**Band gap and volume per atom for a set of crystals that contain sulfur**

The values below are calculated, not measured. They give the band gap and volume per atom of 15 crystals that contain sulfur, from rVV10 runs in Quantum ESPRESSO.

| crystal | structure | band gap (eV) | volume per atom (Å³) |
|---|---|---|---|
| Ge2Sn2TeSe2S | Pm | 0.44 | 27.745 |
| WMoS6 | Amm2 | 0.00 | 22.849 |
| SnS2 | P6_3mc | 0.82 | 23.586 |
| HfS2 | CdI2 type | 0.98 | 22.610 |
| MgSnS2 | P4/nmm | 0.56 | 26.545 |
| Sc2Ge2Se2S3 | P3m1 | 0.98 | 22.496 |
| Pb2SO | Pmc2_1 | 0.79 | 25.007 |
| AsH5C4SO4 | P-1 | 2.56 | 11.787 |
| PH20C20S12O4F6 | P-1 | 0.00 | 11.672 |
| Hg3Sb2S2Cl8 | C2/m | 2.61 | 27.085 |
| MgCdS2 | P-4m2 | 1.85 | 24.433 |
| WS2 | P6_3mc | 0.00 | 18.502 |
| HgS | P6_3mc | 0.00 | 27.320 |
| Pb4SO3 | Pm | 1.31 | 22.862 |
| PdS2 | Pbca | 0.00 | 19.704 |

We see no clear link between the band gap and the volume per atom in these data. The band gap is almost equal for AsH5C4SO4 (2.56 eV) and Hg3Sb2S2Cl8 (2.61 eV). The volume per atom is not: 11.787 Å³ for AsH5C4SO4, 27.085 Å³ for Hg3Sb2S2Cl8.